Computed change in volume per atom and density of states near the Fermi level for point defects in crystals that contain boron

The table covers 9 point defects in crystals that contain boron. Each row gives the change in volume per atom and density of states near the Fermi level as calculated with LAK in VASP.

\begin{tabular}{lrrrr}
\hline
crystal & crystal structure & defect & change in volume (\%) & DOS within 0.4 eV of the Fermi level (states/eV per atom) \\
\hline
ScRh3B & Pm-3m & 25\% Ti & -0.874 & 0.463 \\
TaB2 & P6/mmm & Hf-doped, +0.75\% biaxial strain in the (0001) plane, cell of 24 atoms & 0.546 & 0.302 \\
VB2 & P6/mmm & C-doped, cell of 24 atoms & -0.536 & 0.420 \\
ReB2 & P6\_3/mmc & 25\% Mo & 1.162 & 0.255 \\
LaAl2Ru2B & P4/mmm & Cu-doped, cell of 24 atoms & -0.142 & 0.418 \\
OsB2 & Pmmn & P-doped, cell of 24 atoms & 3.885 & 0.204 \\
MoB2 & P6/mmm & O-doped, cell of 24 atoms & 2.090 & 0.448 \\
Al2B3Sb5 & Imm2 & 20\% Te & 1.344 & 0.181 \\
YRu3B2 & P6/mmm & 25\% C & -1.137 & 0.598 \\
\hline
\end{tabular}

The density of states near the Fermi level and the change in volume per atom tend to move in opposite directions in this table. Compare O-doped MoB2 with Hf-doped TaB2: at 0.448 states/eV per atom against 0.302 states/eV per atom, the density of states near the Fermi level of O-doped MoB2 is higher, while its change in volume per atom of 2.090 % is larger than the 0.546 % of Hf-doped TaB2.